# Crystals of space group P-3m1 that contain phosphorus: minimum direct gaps

For 7 crystals of space group P-3m1 that contain phosphorus, we calculated minimum direct gaps with HSE06 in VASP. The results are in the table. The relaxed structures come from r2SCAN. The mean atomic mass was not computed. It is taken from each formula.

| crystal | minimum direct gap (eV) | mean atomic mass (u) |
|---|---|---|
| BaMg2P2 | 2.51 | 49.58 |
| BaHfP2O8 | 6.39 | 42.15 |
| SrZn2P2 | 1.81 | 56.07 |
| NaLi2LaP2 | 1.76 | 39.62 |
| SrCd2P2 | 1.52 | 74.88 |
| Mg3P2 | 2.65 | 26.97 |
| CaCd2P2 | 1.64 | 65.37 |

BaHfP2O8 has the largest minimum direct gap, at 6.39 eV. SrCd2P2 has the smallest minimum direct gap, at 1.52 eV. Where the minimum direct gap is larger, the mean atomic mass is usually lower. BaMg2P2 is an exception. Its minimum direct gap is larger than that of NaLi2LaP2 (2.51 eV against 1.76 eV), but its mean atomic mass is higher (49.58 u against 39.62 u).